### Results for crystals that contain osmium: shear modulus, volume per atom and elastic constant C44

The table lists the shear modulus, volume per atom and elastic constant C44 of 10 crystals that contain osmium. I calculated all values with PET-OMat-S in UPET 0.3.1.

| crystal | structure | shear modulus (GPa) | volume per atom (Å³) | C44 (GPa) |
|---|---|---|---|---|
| OsTcO6 | P4/mmm | 119 | 13.3 | 69.29 |
| Ta2OsMo | Heusler | 124 | 16.4 | 105.39 |
| AlOs2W | Heusler | 62 | 14.7 | 114.08 |
| Os4Si3Ge | R3 | 68 | 14.1 | 60.96 |
| Sr2MnOsO6 | P4/mmm | 56 | 12.7 | 70.62 |
| FeOs2Sn | Heusler | 77 | 15.3 | 91.20 |
| Y4MgScOs2 | R-3m | 17 | 22.5 | 14.56 |
| Sr2NiOsO6 | P4/mmm | 62 | 12.7 | 64.55 |
| Co4OsN4 | P-43m | 75 | 10.2 | 51.04 |
| Li2IrOsO6 | R3 | 77 | 10.0 | 94.93 |

- Knowing the volume per atom of a crystal in this set says little about its elastic constant C44.
- For the crystals that contain oxygen, 4 in all, the mean volume per atom comes to 12.2 Å³, against 15.5 Å³ for the remaining ones.
- Co4OsN4 and Li2IrOsO6 have nearly the same volume per atom (10.2 Å³ and 10.0 Å³) but clearly different values of the elastic constant C44 (51.04 GPa and 94.93 GPa).
- At the top of the volume per atom range is Y4MgScOs2 with 22.5 Å³, and at the bottom is Li2IrOsO6 with 10.0 Å³.